**Table of electron affinity, minimum direct gap and ionisation energy for films that contain silicon**

The table below lists the electron affinity, minimum direct gap and ionisation energy of 6 films that contain silicon, which I calculated with rev-vdW-DF2 in VASP. Before these calculations, I relaxed all structures with PBEsol.

```
crystal         crystal structure              film  electron affinity (eV)  minimum direct gap (eV)  ionisation energy (eV)
SnGeSiC(11-20)               P3m1             7.4 Å                    4.47                    0.254                     4.7
Si2GeC(11-20)                P3m1             3.5 Å                    4.58                    0.266                     4.8
Si3Ge(11-20)                  R3m   7.8 Å, H-capped                    3.64                    1.208                     4.8
SiC(10-10)                 P6_3mc  10.7 Å, H-capped                    2.61                    2.601                     5.2
LiSiNO(100)                Pca2_1             5.2 Å                    2.66                    3.389                     6.1
Si2GeN4(010)               P2_1/m             5.9 Å                    4.77                    1.628                     6.4
```

LiSiNO(100) has the largest minimum direct gap in the table, at 3.389 eV, while the smallest minimum direct gap, 0.254 eV, belongs to SnGeSiC(11-20). There is a general tendency for the ionisation energy to be higher when the minimum direct gap is larger. The tendency does not hold for SiC(10-10) and Si2GeN4(010). The minimum direct gap of SiC(10-10) is larger (2.601 eV, against 1.628 eV for Si2GeN4(010)). Its ionisation energy is lower (5.2 eV, against 6.4 eV).